### Computed minimum direct gap, formation energy and density of selected crystals of space group I-42d

The following minimum direct gap, formation energy and density of 18 crystals of space group I-42d come from calculations I ran in the unnamed code with r2SCAN.

```
crystal	minimum direct gap (eV)	formation energy (eV/atom)	density (g/cm³)
Zn2SiO4	3.492	-2.2456	4.673
GeO2	4.808	-1.7450	3.617
ScAlN2	3.158	-1.6568	3.370
Hf2GeN4	2.111	-1.1984	9.043
Hf2AlPt2Sb	1.148	-1.1152	12.093
Ti2GaPt2Sb	0.925	-0.9609	9.995
YCuTe2	1.463	-0.8476	5.103
Si2GeN4	4.049	-0.8284	4.343
NaPN2	5.448	-0.8036	3.171
InAgS2	0.819	-0.5955	4.836
BeCN2	4.356	-0.4944	3.337
CuBS2	1.952	-0.4657	4.089
HgZnTe2	0.547	-0.3778	6.812
MgGeAs2	1.215	-0.3638	4.154
Ga2SiS	1.866	-0.3481	3.850
GaAgTe2	0.740	-0.3407	5.853
ZnSnAs2	0.332	-0.2651	5.481
CdSiAs2	1.089	-0.2086	5.033
```

Where the minimum direct gap is larger, the density tends to be lower. The tendency does not hold for Hf2GeN4 and InAgS2. Although Hf2GeN4 has the larger minimum direct gap, 2.111 eV compared with 0.819 eV, its density of 9.043 g/cm³ is higher than the 4.836 g/cm³ of InAgS2. There is a further exception in my results. For Hf2AlPt2Sb I obtain a minimum direct gap of 1.148 eV and a density of 12.093 g/cm³, whereas for ZnSnAs2 the values are 0.332 eV and 5.481 g/cm³. So Hf2AlPt2Sb has the larger minimum direct gap, yet its density is higher than that of ZnSnAs2. The density ranges from 3.171 g/cm³ for NaPN2 to 12.093 g/cm³ for Hf2AlPt2Sb.